# Calculated net spin moment per atom and formation energy of crystals that contain sodium

The table lists the net spin moment per atom and formation energy of 6 crystals that contain sodium, calculated with PBEsol in GPAW.

| crystal | net moment per atom (μB) | formation energy (eV/atom) |
|---|---|---|
| NaFeAs2O6 (R3) | 0.50 | −1.27 |
| KNa2CrF6 (Fm-3m) | 0.30 | −2.60 |
| Na6Mn2AsPC2O14 (Pm) | 0.38 | −1.78 |
| NaLaTaFeO6 (F-43m) | 0.10 | −2.49 |
| KNaCoF4 (I4mm) | 0.43 | −2.23 |
| Na4AlGaNi2F14 (C2/m) | 0.18 | −2.60 |

Averaged over the 3 crystals that contain oxygen, the formation energy is −1.85 eV/atom. Over the remaining crystals it is −2.48 eV/atom. Crystals with a larger net spin moment per atom tend to have a higher formation energy as well, though not without exception. KNa2CrF6 and NaLaTaFeO6 depart from this pattern. The net spin moment per atom is larger for KNa2CrF6 (0.30 μB) than for NaLaTaFeO6 (0.10 μB), yet the formation energy of KNa2CrF6, at −2.60 eV/atom, is lower than the −2.49 eV/atom found for NaLaTaFeO6.